## Films with (110) faces: calculated density of states near the Fermi level and surface energy

The table below gives density of states near the Fermi level and surface energy for 9 films with (110) faces. All values were obtained from PBE calculations carried out in FLEUR MaX-R8.1.

| crystal | crystal structure | film | DOS within 0.2 eV of the Fermi level (states/eV per atom) | surface energy (J/m²) |
|---|---|---|---|---|
| ZnPt(110) | P4/mmm | 18.3 Å | 0.27 | 1.5 |
| TiN(110) | rock salt | 13.5 Å | 0.44 | 2.6 |
| Li(110) | bcc | 14.6 Å | 0.51 | 0.5 |
| AlNi(110) | CsCl type | 8.2 Å | 0.51 | 1.6 |
| MoGe2(110) | I4/mmm | 11.8 Å | 0.68 | 1.7 |
| K(110) | bcc | 7.5 Å | 0.89 | 0.1 |
| Sn(110) | I4_1/amd | 6.3 Å | 1.03 | 0.6 |
| LaHg(110) | CsCl type | 11.1 Å | 1.33 | 0.7 |
| PdIr(110) | P4/mmm | 7.8 Å | 1.41 | 2.1 |

For these crystals, knowing the density of states near the Fermi level says little about the surface energy. Among these crystals, PdIr(110) has the highest density of states near the Fermi level, 1.41 states/eV per atom, and ZnPt(110) the lowest, 0.27 states/eV per atom.